## Formation energies computed for crystals that contain niobium

This file covers 16 crystals that contain niobium. Their formation energies are results of calculations with r2SCAN in VASP 6.6.1, not measured values. Mean atomic masses are included for reference. They follow from the formula of each crystal.

```
crystal        structure  formation energy (eV/atom)  mean atomic mass (u)
Hf3NbO8             P2/m                       −3.58                    63
ZrHfNbAlO8           I-4                       −3.47                    43
NbMnO4              P2/c                       −2.60                    35
NbSnPb2O6           I4/m                       −1.87                    72
Zr4NbN5             Immm                       −1.82                    53
ZrHf2NbN4           Cmmm                       −1.79                    75
TaNb5P6             Amm2                       −1.08                    69
TaNb2P3               Cm                       −1.07                    77
ZrNbC2             P-3m1                       −0.89                    52
Nb2MoN3            P-3m1                       −0.82                    54
TaNbAsN               Cm                       −0.76                    91
TaNb2P3             P2/m                       −0.64                    77
Nb3Ir3Si2GeSn         Pm                       −0.40                   110
NbW3Si8             P2/m                       −0.34                    72
NbAlC2            P4/mmm                       −0.18                    36
Nb2Si3C5            Imm2                        0.06                    33
```

The formation energy ranges from −3.58 eV/atom for Hf3NbO8 to 0.06 eV/atom for Nb2Si3C5. These data do not suggest a clear dependence of the formation energy on the mean atomic mass. Of the crystals listed, 4 contain oxygen. Their mean formation energy is −2.88 eV/atom, against −0.81 eV/atom for the remainder.